### Comparing maximum gap near the Fermi level and maximum atomic spin moment in point defects in crystals that contain lithium

This table collects calculated values for 7 point defects in crystals that contain lithium. The properties shown are maximum gap near the Fermi level and maximum atomic spin moment, and every value comes from LDA calculations in VASP 6.6.1. These calculations did not relax the structures themselves. The structures had already been relaxed with r2SCAN.

<table>
<tr><th>crystal</th><th>crystal structure</th><th>defect</th><th>max. gap near the Fermi level (eV)</th><th>max. spin moment of an atom (μB)</th></tr>
<tr><td>LiRuBi2O6</td><td>R3</td><td>Bi vacancy (site 1 of 2), cell of 29 atoms</td><td>0.3</td><td>0.001</td></tr>
<tr><td>LiGaTe2</td><td>I-42d</td><td>Ge-doped, cell of 40 atoms</td><td>0.8</td><td>0.124</td></tr>
<tr><td>LiO</td><td>P6_3/mmc</td><td>2.78% As</td><td>1.0</td><td>0.288</td></tr>
<tr><td>Li3BiO4</td><td>P2/c</td><td>Li vacancy (site 2 of 3), cell of 31 atoms</td><td>1.6</td><td>0.147</td></tr>
<tr><td>LiGe2N3</td><td>Cmc2_1</td><td>Sb-doped, cell of 36 atoms</td><td>1.9</td><td>0.191</td></tr>
<tr><td>LiTaO3</td><td>R3c</td><td>Pb-doped, cell of 40 atoms</td><td>2.7</td><td>0.107</td></tr>
<tr><td>Li2TaNbO6</td><td>R3</td><td>Zr-doped, cell of 40 atoms</td><td>3.5</td><td>0.094</td></tr>
</table>

The maximum atomic spin moment spans a range from 0.001 μB for the Bi vacancy in LiRuBi2O6 up to 0.288 μB for LiO with 2.78% As. These are the smallest and largest values in the table. It is natural to ask whether the maximum atomic spin moment and the maximum gap near the Fermi level are linked. For the crystals in this table, there is no clear sign that they are.